This table gives density of states near the Fermi level, density, Fermi velocity and band gap for 6 crystals of space group P-3m1. They were computed in GPAW 26.7.0 at the rSCAN level.

```
crystal  DOS within 0.2 eV of the Fermi level (states/eV per atom)  density (g/cm³)  mean Fermi velocity (×10⁵ m/s)  band gap (eV)
CrMoN2                                                         0.6             8.14                            4.58          0.000
SiSn                                                           0.2             4.54                            4.39          0.000
VMoN2                                                          0.5             7.84                            4.93          0.000
AlMoN2                                                         0.3             6.85                            6.66          0.000
RuMoN2                                                         0.8             9.50                            3.76          0.000
TiMoN2                                                         0.3             7.31                            3.76          0.000
```

Of all entries, RuMoN2 has the highest density (9.50 g/cm³) and SiSn the lowest (4.54 g/cm³). Across the table, the density tends to be higher in crystals whose density of states near the Fermi level is higher.